Formation energy, density and mean nearest-neighbour distance of 10 crystals that contain titanium, from PBE calculations in VASP 6.6.1.

| crystal | formation energy (eV/atom) | density (g/cm³) | mean nearest-neighbour distance (Å) |
|---|---|---|---|
| TiW7 (P-4m2) | 0.05 | 16.928 | 2.6081 |
| TiAlCo6 (P4/mmm) | −0.23 | 7.720 | 2.5105 |
| TiGe2 (Fddd) | −0.42 | 6.617 | 2.6412 |
| Ti3NiPd4Si8 (Pm) | −0.45 | 6.037 | 2.4388 |
| Ti3V3Al2C4 (P3m1) | −0.71 | 4.679 | 2.1714 |
| HfTiN2 (R3m) | −1.44 | 7.835 | 2.0362 |
| TiNbMo2O10 (P4mm) | −2.36 | 4.053 | 1.7705 |
| TiNb2WO8 (Pm) | −2.49 | 6.552 | 1.9984 |
| ZrTiO4 (P2_1/m) | −3.19 | 5.026 | 1.9801 |
| Ba2HfTiO6 (Amm2) | −3.24 | 6.952 | 2.1435 |

Crystals with a larger mean nearest-neighbour distance mostly have a higher formation energy. An exception is Ba2HfTiO6: its mean nearest-neighbour distance is larger than that of TiNbMo2O10 (2.1435 Å against 1.7705 Å), yet its formation energy is lower (−3.24 eV/atom against −2.36 eV/atom).